For 7 point defects in crystals that contain platinum, the density of states near the Fermi level and maximum shift of a host atom given below were obtained from PBEsol calculations performed in the unnamed code.

<table>
<tr><th>crystal</th><th>crystal structure</th><th>defect</th><th>DOS within 0.4 eV of the Fermi level (states/eV per atom)</th><th>max. shift of a host atom (Å)</th></tr>
<tr><td>CoNiPtSi3</td><td>R3m</td><td>Si vacancy (next to 1 Co, 3 Ni, 3 Pt and 3 Si), cell of 23 atoms</td><td>0.506</td><td>0.09</td></tr>
<tr><td>FeCo2Pt</td><td>Pmmm</td><td>Fe-on-Pt antisite, cell of 32 atoms</td><td>1.133</td><td>0.05</td></tr>
<tr><td>PtRh</td><td>R-3m</td><td>Rh-on-Pt antisite, cell of 32 atoms</td><td>1.538</td><td>0.02</td></tr>
<tr><td>Sr2Cd5Pt5</td><td>Amm2</td><td>Cd vacancy (next to 2 Cd and 6 Pt), cell of 35 atoms</td><td>0.405</td><td>0.29</td></tr>
<tr><td>GaPt5P</td><td>P4/mmm</td><td>Pt interstitial, cell of 29 atoms</td><td>0.341</td><td>1.06</td></tr>
<tr><td>Mn2Ni5Pt</td><td>P4/mmm</td><td>Ni vacancy (next to 4 Mn and 8 Ni), cell of 31 atoms</td><td>1.029</td><td>0.04</td></tr>
<tr><td>Al3Pt2</td><td>P-3m1</td><td>Al vacancy (11-fold site), −0.8% biaxial strain in the (0001) plane, cell of 29 atoms</td><td>0.258</td><td>0.17</td></tr>
</table>

Among the entries, the largest maximum shift of a host atom belongs to the Pt interstitial in GaPt5P, at 1.06 Å, and the smallest to the Rh-on-Pt antisite in PtRh, at 0.02 Å. The data show a tendency for the maximum shift of a host atom to be smaller in crystals whose density of states near the Fermi level is higher. The Fe-on-Pt antisite in FeCo2Pt and the Ni vacancy in Mn2Ni5Pt depart from this tendency. The Fe-on-Pt antisite in FeCo2Pt has the higher density of states near the Fermi level (1.133 states/eV per atom against 1.029 states/eV per atom), yet its maximum shift of a host atom (0.05 Å) is larger than that of the Ni vacancy in Mn2Ni5Pt (0.04 Å).